**Results for point defects in crystals that contain carbon: distance to the site's neighbours, change in volume per atom and substitution energy**

For 13 point defects in crystals that contain carbon, the distance to the site's neighbours, change in volume per atom and substitution energy were computed at the SevenNet-l3i5 level with SevenNet. The table gives the results.

| crystal | crystal structure | defect | mean distance to neighbours (Å) | change in volume (%) | substitution energy (eV) |
|---|---|---|---|---|---|
| LiC6 | P6/mmm | Cu-doped, −3% biaxial strain in the (0001) plane, cell of 42 atoms | 2.6040 | 16.8 | 1.896 |
| Mn3SnC | Pm-3m | Cl-doped, cell of 35 atoms | 2.1879 | 6.3 | 1.896 |
| Si4GeC3 | P-43m | P-doped, cell of 32 atoms | 2.3211 | 5.3 | -0.236 |
| Ge7C | P-43m | Si-doped, cell of 32 atoms | 2.4435 | 2.6 | -2.393 |
| C | diamond | Si-doped, cell of 54 atoms | 1.7149 | 2.3 | 4.980 |
| V2AlC | P6_3/mmc | In-doped, cell of 32 atoms | 2.8721 | 1.5 | 0.705 |
| Si5SnC6 | P3m1 | B-doped, cell of 36 atoms | 2.0272 | 1.1 | 1.382 |
| TaNbC2 | P4/mmm | Zr-doped, cell of 32 atoms | 2.2736 | 0.8 | -0.853 |
| HfTa2C3 | P-3m1 | B-doped, cell of 24 atoms | 2.3093 | 0.7 | 0.555 |
| SiC | Pmm2 | B-doped, cell of 48 atoms | 1.7028 | 0.6 | -1.782 |
| Zr2AlC | P6_3/mmc | B-doped, cell of 32 atoms | 2.3575 | 0.5 | 1.071 |
| ZrTa4C5 | R-3m | Na-doped, cell of 40 atoms | 2.3886 | 0.2 | 4.588 |
| Ta6CN2 | P-31m | O-doped, cell of 27 atoms | 2.2170 | 0.2 | 0.116 |

Knowing the change in volume per atom of a crystal here says little about its substitution energy. The substitution energy spans from -2.393 eV for Si-doped Ge7C to 4.980 eV for Si-doped C. Defect energies are given for neutral defects, with atoms exchanged with the pure elements.